**The mean nearest-neighbour distance and density of crystals that contain iron**

Calculations with vdW-DF-C09 in SIESTA 5.4.2 give the mean nearest-neighbour distance and density of the 15 crystals that contain iron listed below. Unlike the other columns, the mean atomic mass comes from the chemical formula, not from the calculations. Calculations of this kind do not show whether all of these crystals can be made. Some of them exist only on paper.

```
crystal       structure  mean nearest-neighbour distance (Å)  mean atomic mass (u)  density (g/cm³)
LiFeN            P6_3mc                                 1.93                    26              4.1
Ca2Fe2S2OF2      I4/mmm                                 2.25                    34              4.1
NbFeO4            I-4m2                                 1.98                    35              4.8
Fe5Si3         P6_3/mcm                                 2.30                    45              6.8
Fe2GeP            P-6m2                                 2.30                    54              7.1
Ba2Fe2S2OF2      I4/mmm                                 2.41                    56              5.4
Fe3Co            P4/mmm                                 2.43                    57              8.5
FeNi3        Cu3Au type                                 2.47                    58              9.0
MnFeBi2O6           R-3                                 2.03                    62              9.0
Cr3Fe3Sn2         P-6m2                                 2.45                    70              8.4
Mn3Fe3Sn2         P-6m2                                 2.50                    71              8.9
Fe3Ni3Sn2         P-6m2                                 2.52                    73              9.3
FeMoPbP              Pm                                 2.41                    97              9.9
FeSb2              Pnnm                                 2.54                   100              8.4
FePt               R-3m                                 2.67                   125             15.2
```

FePt has the largest mean nearest-neighbour distance in the table, 2.67 Å, and LiFeN has the smallest, at 1.93 Å. As a rule, though not without exceptions, a higher mean atomic mass goes with a larger mean nearest-neighbour distance in this table. The tendency does not hold for FeMoPbP and FeNi3. The mean atomic mass of FeMoPbP is higher (97 u against 58 u), but its mean nearest-neighbour distance is smaller (2.41 Å against 2.47 Å).